### Table: elastic constant C13 and density for crystals that contain nickel

For 9 crystals that contain nickel, the elastic constant C13 and density were computed with MACE-MPA-0 in MACE. The table shows them. The mean atomic mass column comes from the formula, not from the calculations.

```
crystal	C13 (GPa)	density (g/cm³)	mean atomic mass (u)
Mn2NiHg3 (P4/mmm)	88.9	12.23	128.39
Co4Ni5Pd (P4/m)	165.2	9.10	63.56
NbNi4 (I4/m)	172.1	8.91	65.54
NiAg (R-3m)	69.5	9.52	83.28
Ni3Si4Ge (R3)	121.5	5.81	45.13
NiCu2Ru (I4/mmm)	158.4	9.67	71.71
MnFe2NiGe2 (P3m1)	61.3	8.36	61.76
FeCoNi9Pt (P4mm)	172.5	10.11	69.84
LuCo4Ni (P-6m2)	106.9	9.64	78.23
```

The elastic constant C13 is highest for FeCoNi9Pt (172.5 GPa) and lowest for MnFe2NiGe2 (61.3 GPa). Across these crystals, the elastic constant C13 says little about the mean atomic mass.